Calculated quantities: ionisation energy and minimum direct gap. Set: 15 films with (010) faces. Method: PBE0@PBE. Program: GPAW. Atomic positions and cell parameters were taken from a preceding PBE relaxation.

```
crystal          crystal structure    film  ionisation energy (eV)  minimum direct gap (eV)
SiCO4(010)                      Cc  11.7 Å                  10.146                      6.0
YTaO4(010)                    P2/c  11.1 Å                   9.173                      6.9
HfSnO4(010)                 P2_1/m   7.0 Å                   8.849                      5.3
ZrHfO4(010)                 P2_1/m   3.6 Å                   7.786                      6.2
Mg2ZnO3(010)                  Immm   6.4 Å                   6.825                      4.7
Zn2SeS(010)                 Pmc2_1   6.8 Å                   6.785                      3.6
GaAlN2(010)                     Cm   4.8 Å                   6.716                      3.5
Al2GaP3(010)                  Imm2  11.7 Å                   6.363                      3.2
AlGaInP3(010)                   Cm   8.0 Å                   6.276                      3.0
Al2AsP(010)                     Cm   6.0 Å                   6.241                      1.7
Al2GaAsP2(010)                Imm2   7.9 Å                   6.207                      3.1
AlGaInAs3(010)                Imm2   4.2 Å                   5.992                      2.7
Ga3SbAsP(010)                   Cm   8.2 Å                   5.637                      2.4
Na2Bi2TeS3(010)                 Cm   8.3 Å                   5.631                      3.1
GeSnN2(010)                   Ima2   7.8 Å                   5.303                      3.2
```

The highest ionisation energy in the table belongs to SiCO4(010) (10.146 eV), the lowest to GeSnN2(010) (5.303 eV). Crystals with a higher ionisation energy mostly have a larger minimum direct gap as well. Al2AsP(010) and GeSnN2(010) deviate from this tendency. Al2AsP(010) has the higher ionisation energy of the two (6.241 eV against 5.303 eV), yet its minimum direct gap is smaller than that of GeSnN2(010) (1.7 eV against 3.2 eV). Averaged over the 5 crystals that contain oxygen, the ionisation energy is 8.556 eV. Averaged over the rest, it is 6.115 eV.